For 9 crystals of the NiAs type, the formation energy and lattice parameter c were calculated with optB88-vdW, using SIESTA 5.4.2, and are collected in the table that follows.

| crystal | formation energy (eV/atom) | c (Å) |
|---|---|---|
| NiBi | 0.1907 | 5.2355 |
| GeTe | -0.0610 | 7.4369 |
| HgTe | -0.0861 | 7.3349 |
| NiSn | -0.0981 | 5.0692 |
| PbTe | -0.4082 | 8.0485 |
| ZnSe | -0.4401 | 6.2378 |
| MoN | -0.7995 | 5.7080 |
| BaO | -2.9893 | 6.6479 |
| SrO | -3.1560 | 6.2232 |

The formation energy is highest for NiBi, which reaches 0.1907 eV/atom, and lowest for SrO, which has -3.1560 eV/atom. In this table, the lattice parameter c and the formation energy show no clear relation to each other. The crystals ZnSe and SrO have nearly the same lattice parameter c (6.2378 Å and 6.2232 Å) but clearly different formation energies (-0.4401 eV/atom and -3.1560 eV/atom).